The band gaps shown in the table for 10 crystals that contain phosphorus are not measured but computed, using RPBE as implemented in GPAW. Before these calculations, the crystal structures had been relaxed with a different method, namely PBE. The mean atomic mass requires no calculation of the crystal at all, since it follows from the formula.

| crystal | band gap (eV) | mean atomic mass (u) |
|---|---|---|
| Li3PSeS3 (Ama2) | 2.516 | 28.4 |
| Al3Sb2P (I-4m2) | 0.899 | 59.2 |
| Co4GeP (P-6m2) | 0.000 | 56.6 |
| GaPO4 (P3_121) | 4.593 | 27.4 |
| WP2O8 (Pnnm) | 1.611 | 34.0 |
| LiTlSnP2 (P-4m2) | 0.000 | 78.4 |
| Mg2PbP2 (P-4m2) | 0.000 | 63.6 |
| InCd3As2P (P-6m2) | 0.000 | 90.4 |
| WP (Pnma) | 0.000 | 107.4 |
| Ga3AsP2 (Imm2) | 1.220 | 57.7 |

If we order the crystals by band gap, we see that those with a larger band gap mostly have a lower mean atomic mass, though not in every case. A counterexample is provided by Al3Sb2P, whose band gap of 0.899 eV is larger than the 0.000 eV of Co4GeP, while its mean atomic mass (59.2 u) is nevertheless higher than the 56.6 u of Co4GeP.